This table covers 9 films with (001) faces. The columns give density of states near the Fermi level and maximum atomic spin moment, calculated with PW91 using GPAW. The geometries used here were relaxed with PBE first.

| crystal | crystal structure | film | DOS within 0.2 eV of the Fermi level (states/eV per atom) | max. spin moment of an atom (μB) |
|---|---|---|---|---|
| Ga2Fe5B3(001) | – | 7 Å, Ga at the surface | 0.68 | 1.77 |
| FeMo2(001) | – | 13 Å, Mo at the surface | 0.92 | 2.19 |
| FeB(001) | – | 7 Å, B at the surface | 0.81 | 1.72 |
| MnSi(001) | P2_13 | 9.0 Å | 0.55 | 2.73 |
| Co2Ni2AuPt(001) | – | 13 Å, Au at the surface | 1.29 | 1.87 |
| CoNiPt(001) | – | 13 Å, Pt at the surface | 1.24 | 1.93 |
| Ni2Cu3(001) | – | 13 Å, Ni at the surface | 1.04 | 0.39 |
| Co(001) | fcc | 7.0 Å | 1.21 | 1.84 |
| FeReMo(001) | – | 13 Å, Re at the surface | 1.01 | 2.23 |

Between the maximum atomic spin moment and the density of states near the Fermi level, this table shows no clear connection. Of all entries, Co2Ni2AuPt(001) has the highest density of states near the Fermi level (1.29 states/eV per atom). MnSi(001) has the lowest (0.55 states/eV per atom).